## Calculated change in volume per atom and distance to the site's neighbours of point defects in crystals that contain silicon

This exercise uses calculated data for 13 point defects in crystals that contain silicon. The table gives change in volume per atom and distance to the site's neighbours, obtained with CHGNet 0.3.0 in the chgnet package.

```
crystal	crystal structure	defect	change in volume (%)	mean distance to neighbours (Å)
Ta3VSi4	Pmm2	16.7% W	-1.2	2.78
SiS2	I-42d	6.25% As	1.0	2.34
LaNbSi2O8	I-4m2	Ge-doped, cell of 48 atoms	1.0	1.75
NbSi2C3	I-4m2	Sb-doped, cell of 30 atoms	1.3	2.15
SiGeO4	C2	12.5% N	0.3	1.71
MoSiC2	P6_3mc	6.25% P	3.0	2.23
Co2NiSi6	I4/mmm	Ge-doped, cell of 36 atoms	0.6	2.40
TaSi2	Fddd	25% Zr	3.0	2.92
SiGe2Sn	P3m1	11.1% In	-0.1	2.68
TiSi2	Cmcm	10% Hf	1.7	2.77
Hf3Ni2Si3	Cmcm	8.33% Ge	0.4	2.44
Y2Si2O7	P2_1/m	Zr-doped, cell of 44 atoms	-1.0	2.26
Si7Sn	P-4m2	Ga-doped, cell of 32 atoms	0.6	2.46
```

Does the change in volume per atom follow the distance to the site's neighbours? For these crystals, no clear pattern emerges. Of the crystals in the table, 3 contain oxygen. Their average distance to the site's neighbours is 1.91 Å. For the remaining crystals the average is 2.52 Å.